### Results for point defects in crystals that contain nitrogen: maximum shift of a host atom, outward shift of the neighbours and defect formation energy

Below you will find maximum shift of a host atom, outward shift of the neighbours and defect formation energy of 9 point defects in crystals that contain nitrogen. The numbers come from SevenNet-0+D3(BJ) calculations run in SevenNet.

```
crystal    crystal structure                                                                defect  max. shift of a host atom (Å)  mean outward shift of neighbours (Å)  defect formation energy (eV)
GaIn2N3                 P3m1                            Ga vacancy (site 1 of 2), cell of 35 atoms                          0.510                                  0.41                           6.7
YSc2In3N6               P3m1                            Sc vacancy (site 1 of 2), cell of 35 atoms                          0.190                                  0.18                           6.4
Si4SeN4O                  Cm                             N vacancy (site 2 of 2), cell of 29 atoms                          0.233                                 −0.18                           4.1
Sr2NCl                  R-3m  Sr vacancy, +1% biaxial strain in the (0001) plane, cell of 27 atoms                          0.304                                  0.30                           3.3
Hf2BrN2Cl                R3m                                          Br vacancy, cell of 23 atoms                          0.061                                  0.00                           3.0
Hf3N4                  I-43d                                           N vacancy, cell of 27 atoms                          0.186                                 −0.01                           2.7
AlIn3N4                P-43m                                           N vacancy, cell of 31 atoms                          0.342                                  0.00                           2.0
Li3N                  P6/mmm                            Li vacancy (2-fold site), cell of 31 atoms                          0.096                                  0.03                           1.8
AgNO2                   Imm2                                           N vacancy, cell of 31 atoms                          1.232                                 −0.71                           1.2
```

Knowing the maximum shift of a host atom of a crystal here tells you little about its outward shift of the neighbours. The largest maximum shift of a host atom in the table belongs to the N vacancy in AgNO2, at 1.232 Å, and the smallest to the Br vacancy in Hf2BrN2Cl, at 0.061 Å.

For the record, the defects carry no charge, and the energies assume atoms are exchanged with the pure elements.